## Computed volume per atom and density in crystals that contain germanium

Below are 9 crystals that contain germanium. Their volume per atom and density come from rigid-ion Morse calculations run in LAMMPS. Unlike the other columns, the mean atomic mass comes from the formula, not from the calculations. A calculation of this type cannot show that a crystal can be made. Several of the crystals here are so far only on paper.

```
crystal                volume per atom (Å³)  density (g/cm³)  mean atomic mass (u)
Si3GeO8 (C2)                          14.49            2.721                  23.7
GeSnO4 (R-3m)                         24.67            2.864                  42.6
MgZnGeO4 (I2_12_12_1)                 12.20            4.402                  32.3
GeSnO4 (I-4m2)                        11.69            6.045                  42.6
GeSn3O8 (C222)                        12.42            6.202                  46.4
Zr2GeO6 (Immm)                        10.40            6.230                  39.0
SiGeSn2O8 (P-1)                       10.34            6.238                  38.8
SiGeSn6O16 (Pmmm)                     11.18            6.615                  44.5
GeSnO4 (Immm)                         10.66            6.628                  42.6
```

The largest volume per atom in the set belongs to GeSnO4 (R-3m) at 24.67 Å³, the smallest to SiGeSn2O8 at 10.34 Å³. As a tendency, the crystals with the larger volumes per atom are those with the lower densities, with some exceptions. SiGeSn6O16 and Zr2GeO6 go the other way. Although the volume per atom of SiGeSn6O16 is larger (11.18 Å³ versus 10.40 Å³), its density of 6.615 g/cm³ is higher than the 6.230 g/cm³ found for Zr2GeO6. Compared with Zr2GeO6, the crystal SiGeSn6O16 is denser despite its larger volume per atom. The explanation lies in the mean atomic mass, 44.5 u for SiGeSn6O16 and 39.0 u for Zr2GeO6. Density divides this mass by the volume per atom, so the heavier atoms give the higher value. The same holds for GeSnO4 (Immm) against SiGeSn2O8. With 10.66 Å³, the volume per atom of GeSnO4 (Immm) is larger than that of SiGeSn2O8 (10.34 Å³), and still the density of GeSnO4 (Immm), 6.628 g/cm³, is higher than that of SiGeSn2O8, 6.238 g/cm³. The density of GeSnO4 (Immm) is higher than that of SiGeSn2O8 even though GeSnO4 (Immm) has the larger volume per atom. The reason is that its atoms are heavier on average, 42.6 u against 38.8 u. Density is mean atomic mass divided by volume per atom, so the heavier atoms more than make up for the extra room. MgZnGeO4 and GeSn3O8 have nearly the same volume per atom, 12.20 Å³ and 12.42 Å³, yet their densities clearly differ: 4.402 g/cm³ and 6.202 g/cm³.